Data on electron affinity, band gap and ionisation energy for films with (001) faces that contain silicon

Calculations with PBEsol in VASP 6.6.1 give the electron affinity, band gap and ionisation energy of 6 films with (001) faces that contain silicon, collected in the table. The crystal structures were relaxed beforehand with PBE.

```
crystal       crystal structure              film  electron affinity (eV)  band gap (eV)  ionisation energy (eV)
Si2SnO6(001)               C2/c            10.2 Å                   5.949           1.37                    7.31
SiGeO4(001)              P2_1/c             4.7 Å                   4.327           3.96                    8.29
Si(001)                    Cmcm  12.8 Å, H-capped                   3.934           0.48                    4.41
Si3Ge(001)                 P2/m  20.3 Å, H-capped                   3.842           0.48                    4.32
SiGe4(001)                 C2/m  16.5 Å, H-capped                   3.796           0.76                    4.56
SiGe(001)                  Pmma  11.2 Å, H-capped                   3.727           1.06                    4.79
```

Crystals with a higher ionisation energy tend to have a larger band gap as well.